## Computed maximum shift of a host atom and maximum atomic spin moment for point defects in crystals that contain vanadium

The table lists the maximum shift of a host atom and maximum atomic spin moment of 9 point defects in crystals that contain vanadium, calculated with PBEsol in the unnamed code.

```
crystal    crystal structure                                     defect  max. shift of a host atom (Å)  max. spin moment of an atom (μB)
V2MnFe                P4/mmm         Fe-on-V antisite, cell of 32 atoms                          0.057                              2.51
Nb2VWO8                 Cmm2  O vacancy (site 1 of 4), cell of 23 atoms                          0.111                              1.35
VO2                 P4_2/mnm          Li interstitial, cell of 25 atoms                          0.166                              0.92
HfTiV2O8                  Cm  V vacancy (5-fold site), cell of 35 atoms                          0.270                              0.45
VSeO4                 P2_1/c               Se vacancy, cell of 47 atoms                          0.300                              0.57
NbVO4                 I4_1md               Nb vacancy, cell of 35 atoms                          0.315                              1.23
TiVO4                     Pc                V vacancy, cell of 35 atoms                          0.351                              0.27
Ti3VO8                  Cmmm  O vacancy (site 2 of 3), cell of 23 atoms                          0.366                              1.10
Rb4VGaF12              P-3m1           V interstitial, cell of 37 atoms                          3.007                              1.92
```

Knowing the maximum atomic spin moment of a crystal here says little about its maximum shift of a host atom. The largest maximum shift of a host atom in the table belongs to the V interstitial in Rb4VGaF12 (3.007 Å), the smallest maximum shift of a host atom to the Fe-on-V antisite in V2MnFe (0.057 Å).